### Density, band gap, formation energy and lattice parameter a, calculated for crystals of space group P-42m that contain sulfur

Using PBEsol in GPAW 26.7.0, the density, band gap, formation energy and lattice parameter a were calculated for 7 crystals of space group P-42m that contain sulfur, and the results are tabulated below.

| crystal | density (g/cm³) | band gap (eV) | formation energy (eV/atom) | a (Å) |
|---|---|---|---|---|
| LiVCu2S4 | 3.095 | 0.934 | -0.785 | 5.32 |
| Cu2AuAsS4 | 5.668 | 0.000 | -0.106 | 5.42 |
| TaNbCu6S8 | 4.697 | 1.726 | -0.631 | 5.44 |
| Li2AuAsS4 | 4.156 | 0.279 | -0.498 | 5.47 |
| ZrHf3S8 | 6.173 | 0.746 | -1.394 | 6.17 |
| Hg4TeSe2S | 7.886 | 0.000 | -0.200 | 6.19 |
| Cd4Te2SeS | 5.665 | 0.437 | -0.466 | 6.22 |

As a tendency, a higher formation energy goes with a smaller band gap. For TaNbCu6S8 and ZrHf3S8 the order is different: TaNbCu6S8 has the higher formation energy (-0.631 eV/atom versus -1.394 eV/atom), while its band gap (1.726 eV) is larger than that of ZrHf3S8 (0.746 eV). The mean band gap is 0.887 eV over the 3 crystals that contain copper and 0.365 eV over the remainder.